Calculated volume per atom and density of crystals that contain tungsten

The volume per atom and density given here for 9 crystals that contain tungsten are results of MACE-MPA-0 calculations run in MACE 0.3.16. The mean atomic mass is not a result of the calculations but follows from the formula.

| crystal | structure | mean atomic mass (u) | volume per atom (Å³) | density (g/cm³) |
|---|---|---|---|---|
| Li2WGeO6 | P4/m | 36.6 | 10.540 | 5.772 |
| ReW2MoO12 | P4mm | 52.6 | 14.266 | 6.124 |
| WGe2PbO8 | Cmm2 | 55.4 | 11.693 | 7.861 |
| Nb2Co7WMo3 | R3m | 82.3 | 13.086 | 10.445 |
| Ir3WO8 | R-3 | 74.0 | 10.381 | 11.843 |
| Ta3Ru5W2 | P4/mmm | 141.6 | 15.599 | 15.072 |
| NbReW | Cmme | 154.3 | 16.307 | 15.714 |
| NiPtW | Imm2 | 145.9 | 14.130 | 17.143 |
| TaW | P4/mmm | 182.4 | 17.149 | 17.661 |

Crystals with a larger volume per atom tend to have a higher mean atomic mass. An exception appears when ReW2MoO12 is compared with Nb2Co7WMo3. With a volume per atom of 14.266 Å³ against 13.086 Å³, ReW2MoO12 has the larger volume per atom, while its mean atomic mass (52.6 u) is lower than that of Nb2Co7WMo3 (82.3 u). TaW has the largest volume per atom in the set, 17.149 Å³, while Ir3WO8 has the smallest volume per atom, 10.381 Å³.